The following table gives maximum gap near the Fermi level and maximum shift of a host atom for 10 point defects in crystals that contain barium. These are calculated values, obtained with the unnamed code at the PBEsol level.

\begin{tabular}{lrrrr}
\hline
crystal & crystal structure & defect & max. gap near the Fermi level (eV) & max. shift of a host atom (Å) \\
\hline
Ba2ZrHfO6 & P4/mmm & O vacancy (next to 2 Hf), cell of 29 atoms & 2.7 & 0.068 \\
Ba3SrMo4O16 & P1 & O vacancy (site 16 of 16), cell of 23 atoms & 2.7 & 0.199 \\
BaScIO2 & Cmcm & I vacancy, cell of 29 atoms & 2.5 & 0.156 \\
Ba2TaBiO6 & R-3 & Bi vacancy, cell of 39 atoms & 2.4 & 0.485 \\
Ba2TiSnO6 & Amm2 & O vacancy (next to 1 Sn and 1 Ti), cell of 29 atoms & 1.2 & 0.383 \\
BaSnO3 & cubic perovskite & Sn interstitial, cell of 36 atoms & 0.9 & 1.171 \\
BaTe & CsCl type & Te vacancy, cell of 31 atoms & 0.8 & 0.216 \\
Ba2MgP2 & Ibam & Mg vacancy, cell of 29 atoms & 0.7 & 0.516 \\
Ba3In2SeO5 & P4/mmm & Cu interstitial, cell of 34 atoms & 0.6 & 0.638 \\
BaLiAgGeSe4 & I-4 & Li interstitial, cell of 33 atoms & 0.6 & 1.994 \\
\hline
\end{tabular}

- A larger maximum gap near the Fermi level tends to go with a smaller maximum shift of a host atom, although not in every case.
- The Bi vacancy in Ba2TaBiO6 and the Te vacancy in BaTe are an exception: the maximum gap near the Fermi level of the Bi vacancy in Ba2TaBiO6 is larger (2.4 eV against 0.8 eV), but its maximum shift of a host atom of 0.485 Å is larger than that of the Te vacancy in BaTe (0.216 Å).
- Splitting the table, the 7 crystals that contain oxygen give a mean maximum gap near the Fermi level of 1.9 eV and the others 0.7 eV.